A comparison of minimum direct gaps among crystals that contain oxygen

The table below lists the minimum direct gaps of 8 crystals that contain oxygen, calculated with HSEsol in the unnamed plane-wave code. The crystal structures used here had been relaxed beforehand with PBE. The mean atomic mass column needs no calculation, since it is fixed by the formula of each crystal.

```json
[
  {"crystal": "YTlO3 (R32)", "minimum direct gap (eV)": 2.4, "mean atomic mass (u)": 68.26},
  {"crystal": "Hf3SnO8 (I-42m)", "minimum direct gap (eV)": 5.2, "mean atomic mass (u)": 65.18},
  {"crystal": "ZrHfO4 (Pc)", "minimum direct gap (eV)": 5.4, "mean atomic mass (u)": 55.62},
  {"crystal": "Ba2SrZr3O9 (Cmmm)", "minimum direct gap (eV)": 4.9, "mean atomic mass (u)": 52.00},
  {"crystal": "Ba2ZrTiO6 (Amm2)", "minimum direct gap (eV)": 4.7, "mean atomic mass (u)": 50.97},
  {"crystal": "LuVO4 (I4_1/amd)", "minimum direct gap (eV)": 4.3, "mean atomic mass (u)": 48.32},
  {"crystal": "Y2TaNO8 (Cm)", "minimum direct gap (eV)": 1.0, "mean atomic mass (u)": 41.73},
  {"crystal": "YScO3 (R32)", "minimum direct gap (eV)": 6.1, "mean atomic mass (u)": 36.37}
]
```

Y2TaNO8 and YScO3 mark the lower and upper limits of the minimum direct gap, with 1.0 eV and 6.1 eV respectively. Set against the minimum direct gap, the mean atomic mass of these crystals shows no evident trend. Among the crystals that contain yttrium, 3 in number, the mean minimum direct gap is 3.2 eV, against 4.9 eV among the others.